Calculated values of maximum atomic spin moment and density of states near the Fermi level for point defects in crystals that contain manganese

Calculated maximum atomic spin moment and density of states near the Fermi level of 9 point defects in crystals that contain manganese are collected in the table. All values were obtained with PBEsol in VASP.

| crystal | crystal structure | defect | max. spin moment of an atom (μB) | DOS within 0.4 eV of the Fermi level (states/eV per atom) |
|---|---|---|---|---|
| MnGaCu2Te4 | I-4 | Cd-doped, cell of 32 atoms | 3.7 | 0.34 |
| Mn6Ni16Ge7 | Fm-3m | Ga-doped, cell of 29 atoms | 3.5 | 0.64 |
| MnPt8 | I4/mmm | Co-doped, cell of 27 atoms | 3.5 | 1.16 |
| TaMnFe4 | P6_3mc | 16.7% Hf | 3.0 | 1.21 |
| MnFe3Ni2Pt2 | Pmmm | Cu-doped, cell of 32 atoms | 3.0 | 1.13 |
| MnAlGe | P4/nmm | 12.5% Mg | 2.1 | 0.48 |
| Mn3Fe4 | R-3m | 6.25% Co | 2.0 | 1.26 |
| MnFe3 | P4/mmm | Mn vacancy, cell of 31 atoms | 2.0 | 1.27 |
| MnFe | CsCl type | 25% Ni | 1.8 | 1.56 |

Of the crystals in the table, Cd-doped MnGaCu2Te4 has the largest maximum atomic spin moment (3.7 μB) and MnFe with 25% Ni the smallest maximum atomic spin moment (1.8 μB). Where the density of states near the Fermi level is higher, the maximum atomic spin moment is usually smaller. Compared with MnAlGe with 12.5% Mg, Co-doped MnPt8 has a higher density of states near the Fermi level (1.16 states/eV per atom against 0.48 states/eV per atom) but a larger maximum atomic spin moment (3.5 μB against 2.1 μB), contrary to the trend. The mean maximum atomic spin moment is 2.4 μB among the 5 crystals that contain iron and 3.2 μB among the rest.